Crystals of space group P-62m: Young's modulus and elastic constant C33

The table below lists the Young's modulus and elastic constant C33 of 9 crystals of space group P-62m, calculated with PET-OMAD-S in UPET 0.3.1.

| crystal | Young's modulus (GPa) | C33 (GPa) |
|---|---|---|
| Rh5Mo | 349.52 | 505.0 |
| Ti3Ta3Si2B | 240.08 | 245.4 |
| Re3P2S3 | 182.39 | 233.3 |
| Re3Sb2S3 | 174.23 | 145.7 |
| Re3As2S3 | 172.16 | 220.2 |
| Re3Bi2S3 | 107.54 | 78.7 |
| Hf3Bi2S3 | 105.45 | 93.1 |
| NaSrP | 68.16 | 83.3 |
| Cs5NaSe3 | 7.63 | 13.4 |

Crystals with a higher Young's modulus mostly have a higher elastic constant C33 as well. Re3Sb2S3 and Re3As2S3 go against this. The Young's modulus of Re3Sb2S3 is higher (174.23 GPa against 172.16 GPa), but its elastic constant C33 is lower than that of Re3As2S3 (145.7 GPa against 220.2 GPa). No uniform trend of the Young's modulus accompanies the steps down the group in Re3P2S3 182.39 GPa, Re3As2S3 172.16 GPa, Re3Sb2S3 174.23 GPa, Re3Bi2S3 107.54 GPa. The Young's modulus ranges from 7.63 GPa for Cs5NaSe3 to 349.52 GPa for Rh5Mo.